# Formation energy and volume per atom of crystals of space group Fmm2

This table holds calculated values of the formation energy and volume per atom for 9 crystals of space group Fmm2. The calculations were done in UPET at the PET-MAD-S 1.6+D3(BJ) level. We should keep in mind that the mean atomic mass comes from the formula alone, not from the calculations.

```
crystal,formation energy (eV/atom),volume per atom (Å³),mean atomic mass (u)
Ga6Cu2As3PTe4,-0.3790,24.3,82.0
AlGaIn2As2P2,-0.4410,23.8,67.3
Ga6Cu2AsP3Te4,-0.3859,23.5,76.5
Cu2WSe2S2,-0.4696,22.2,76.1
Al3GaAs2P2,-0.6054,21.3,45.3
ZnAl2P2I2,-0.4986,26.9,62.2
Zn2GeSe2S2,-0.7114,22.4,60.8
AlGa3As2P2,-0.5150,21.2,56.0
Zr2TiSnN4Cl4,-1.6003,19.2,45.6
```

ZnAl2P2I2 has the largest volume per atom of the table, 26.9 Å³. At the other end is Zr2TiSnN4Cl4, with 19.2 Å³. There is a general tendency for the volume per atom to be larger in crystals whose mean atomic mass is higher. Compare Ga6Cu2AsP3Te4 with ZnAl2P2I2. Although the mean atomic mass of Ga6Cu2AsP3Te4 (76.5 u) is higher than that of ZnAl2P2I2 (62.2 u), the volume per atom of Ga6Cu2AsP3Te4 (23.5 Å³) is smaller than that of ZnAl2P2I2 (26.9 Å³). The mean volume per atom is 23.5 Å³ among the 6 crystals that contain phosphorus and 21.3 Å³ among the rest.